Below are maximum shift of a host atom and outward shift of the neighbours for 11 point defects in crystals that contain rubidium. The values were computed with MACE-MPA-0, using MACE.

| crystal | crystal structure | defect | max. shift of a host atom (Å) | mean outward shift of neighbours (Å) |
|---|---|---|---|---|
| Cs3RbCl4 | Cmmm | Cs-on-Rb antisite, cell of 32 atoms | 0.0 | 0.049 |
| RbYS2 | R-3m | Rb vacancy, cell of 27 atoms | 0.1 | 0.032 |
| Rb3NbO8 | I-42m | Rb vacancy (12-fold site), cell of 23 atoms | 0.1 | 0.065 |
| RbH | I4/mmm | Rb vacancy, −2% biaxial strain in the (001) plane, cell of 31 atoms | 0.2 | 0.142 |
| RbLuO2 | R-3m | Lu vacancy, cell of 27 atoms | 0.3 | 0.343 |
| Rb4GeS4 | P-43m | S vacancy, cell of 35 atoms | 0.4 | 0.040 |
| CsRbO | half-Heusler | Cs vacancy, −0.5% biaxial strain in the (001) plane, cell of 23 atoms | 0.4 | 0.058 |
| CsRbH2 | P4/mmm | Rb vacancy, cell of 31 atoms | 0.7 | 0.101 |
| RbMg2AsSe | I-4m2 | As vacancy, −1% biaxial strain in the (001) plane, cell of 24 atoms | 0.8 | 0.150 |
| RbNbO3 | Amm2 | Nb vacancy, cell of 29 atoms | 1.8 | -0.194 |
| RbMgHBr2 | Pmmm | Mg vacancy, cell of 29 atoms | 2.5 | -0.005 |

Maximum shift of a host atom ranges from 0.0 Å for the Cs-on-Rb antisite in Cs3RbCl4 to 2.5 Å for the Mg vacancy in RbMgHBr2. In this table, outward shift of the neighbours does not follow maximum shift of a host atom in any clear way.